Below, 14 crystals with the antifluorite structure are listed together with their Drude plasma energy and lattice parameter a. All values were obtained from calculations with r2SCAN in the unnamed code.

| crystal | Drude plasma energy (eV) | a (Å) |
|---|---|---|
| In2Cd | 7.984 | 6.8717 |
| Mg2Sb | 6.443 | 6.8644 |
| Mg2Cd | 7.255 | 6.7028 |
| In2Au | 7.567 | 6.5661 |
| Mg2Zn | 7.479 | 6.4142 |
| In2Pd | 8.190 | 6.3941 |
| In2Rh | 7.263 | 6.3208 |
| Zn2Au | 8.793 | 6.0202 |
| Al2Au | 7.700 | 6.0110 |
| Ga2Pt | 8.477 | 5.9345 |
| Al2Cu | 8.146 | 5.7348 |
| Ir2P | 7.934 | 5.5480 |
| Rh2P | 6.824 | 5.5068 |
| Ir2N | 6.937 | 5.3332 |

Values of Drude plasma energy extend from 6.443 eV, calculated for Mg2Sb, up to 8.793 eV, calculated for Zn2Au. The lattice parameter a shows no clear dependence on the Drude plasma energy among these crystals. The 3 crystals that contain magnesium have a mean Drude plasma energy of 7.059 eV, against 7.801 eV for the remaining ones.